# Crystals of space group C2/m: maximum zone-centre phonon frequency without LO shift and mean nearest-neighbour distance

We calculated the maximum zone-centre phonon frequency without LO shift and mean nearest-neighbour distance of 6 crystals of space group C2/m with SevenNet-0. The runs were done in SevenNet. The table shows the results.

\begin{tabular}{lrr}
\hline
crystal & max. phonon at Γ, no LO shift (cm⁻¹) & mean nearest-neighbour distance (Å) \\
\hline
Zn2Al3 & 222.7 & 2.79 \\
Cu5Pt & 235.9 & 2.54 \\
Zn2Al5 & 242.8 & 2.81 \\
Ti2NbN3 & 552.6 & 2.13 \\
NaSc2CuO4 & 586.0 & 1.99 \\
As4N3F3 & 683.4 & 2.01 \\
\hline
\end{tabular}

The largest value of the maximum zone-centre phonon frequency without LO shift is 683.4 cm⁻¹, for As4N3F3. The smallest is 222.7 cm⁻¹, for Zn2Al3. Crystals with a larger mean nearest-neighbour distance mostly have a lower maximum zone-centre phonon frequency without LO shift. One exception is Zn2Al5. It has a larger mean nearest-neighbour distance than Zn2Al3 (2.81 Å against 2.79 Å), but a higher maximum zone-centre phonon frequency without LO shift (242.8 cm⁻¹ against 222.7 cm⁻¹).